**Table of density of states near the Fermi level, volume per atom and density for crystals that contain carbon**

For 7 crystals that contain carbon, the density of states near the Fermi level, volume per atom and density were calculated at the optB88-vdW level using CP2K 2026.2. The results are collected in the following table. Note on the columns: the mean atomic mass is obtained from the formula, not from the calculations.

| crystal | DOS within 0.2 eV of the Fermi level (states/eV per atom) | volume per atom (Å³) | density (g/cm³) | mean atomic mass (u) |
|---|---|---|---|---|
| Hf2TiC3 (I4/mmm) | 0.136 | 11.8 | 10.3 | 73 |
| Ti2C (CdI2 type) | 0.787 | 13.2 | 4.5 | 36 |
| Zr2HfCN2 (P3m1) | 0.290 | 12.4 | 9.0 | 67 |
| ZrTaC2 (R-3m) | 0.285 | 12.0 | 10.3 | 74 |
| Nb2C (Pnnm) | 0.467 | 14.0 | 7.8 | 66 |
| ZrTiC2 (Pmmn) | 0.168 | 11.6 | 5.9 | 41 |
| SiC (Pmma) | 0.233 | 10.9 | 3.1 | 20 |

The density of states near the Fermi level and the volume per atom tend to rise together: where the density of states near the Fermi level is higher, the volume per atom is usually larger too. Compare SiC and Hf2TiC3: the density of states near the Fermi level is 0.233 states/eV per atom for SiC and 0.136 states/eV per atom for Hf2TiC3, so SiC has the higher density of states near the Fermi level. Its volume per atom, however, is smaller: 10.9 Å³ against 11.8 Å³.